Maximum zone-centre phonon frequency without LO shift and minimum optical phonon frequency of crystals that contain aluminium

For 14 crystals that contain aluminium, the maximum zone-centre phonon frequency without LO shift and minimum optical phonon frequency were calculated with MACE-MPA-0, using MACE. The results are given in the following table.

```json
[
  {"crystal": "BaZrAl2O6", "structure": "I-42m", "max. phonon at Γ, no LO shift (cm⁻¹)": 667.3, "min. optical phonon at Γ (cm⁻¹)": -241.2},
  {"crystal": "Y2Sc3Al3N8", "structure": "Cm", "max. phonon at Γ, no LO shift (cm⁻¹)": 680.0, "min. optical phonon at Γ (cm⁻¹)": -225.9},
  {"crystal": "Y2TiAlO6", "structure": "P4/mmm", "max. phonon at Γ, no LO shift (cm⁻¹)": 710.5, "min. optical phonon at Γ (cm⁻¹)": -108.9},
  {"crystal": "Al4Cu2W3", "structure": "C222", "max. phonon at Γ, no LO shift (cm⁻¹)": 353.2, "min. optical phonon at Γ (cm⁻¹)": -99.1},
  {"crystal": "Sc2Al3BN6", "structure": "P3m1", "max. phonon at Γ, no LO shift (cm⁻¹)": 1002.2, "min. optical phonon at Γ (cm⁻¹)": -57.9},
  {"crystal": "Al7Sb3P4", "structure": "R3m", "max. phonon at Γ, no LO shift (cm⁻¹)": 424.9, "min. optical phonon at Γ (cm⁻¹)": 35.0},
  {"crystal": "Al6GaAs6P", "structure": "R3m", "max. phonon at Γ, no LO shift (cm⁻¹)": 378.0, "min. optical phonon at Γ (cm⁻¹)": 38.4},
  {"crystal": "Al5CuRu4", "structure": "P-6m2", "max. phonon at Γ, no LO shift (cm⁻¹)": 299.4, "min. optical phonon at Γ (cm⁻¹)": 53.9},
  {"crystal": "AlRhIr", "structure": "P3m1", "max. phonon at Γ, no LO shift (cm⁻¹)": 319.3, "min. optical phonon at Γ (cm⁻¹)": 73.6},
  {"crystal": "Hf4ZnAl6Ag", "structure": "C2/m", "max. phonon at Γ, no LO shift (cm⁻¹)": 416.3, "min. optical phonon at Γ (cm⁻¹)": 75.1},
  {"crystal": "Ti2AlN3", "structure": "P6_3mc", "max. phonon at Γ, no LO shift (cm⁻¹)": 572.2, "min. optical phonon at Γ (cm⁻¹)": 84.0},
  {"crystal": "Al3Ir2", "structure": "P-3m1", "max. phonon at Γ, no LO shift (cm⁻¹)": 339.6, "min. optical phonon at Γ (cm⁻¹)": 127.8},
  {"crystal": "Sc5AlN6", "structure": "C2/m", "max. phonon at Γ, no LO shift (cm⁻¹)": 648.1, "min. optical phonon at Γ (cm⁻¹)": 150.8},
  {"crystal": "AlH3", "structure": "R-3c", "max. phonon at Γ, no LO shift (cm⁻¹)": 1941.9, "min. optical phonon at Γ (cm⁻¹)": 340.5}
]
```

The maximum zone-centre phonon frequency without LO shift ranged from 299.4 cm⁻¹ for Al5CuRu4 to 1941.9 cm⁻¹ for AlH3. No clear relation between the minimum optical phonon frequency and the maximum zone-centre phonon frequency without LO shift was evident in this table. Imaginary phonon frequencies were recorded in the table as negative values, and they indicated that the structure could not be stable in this form.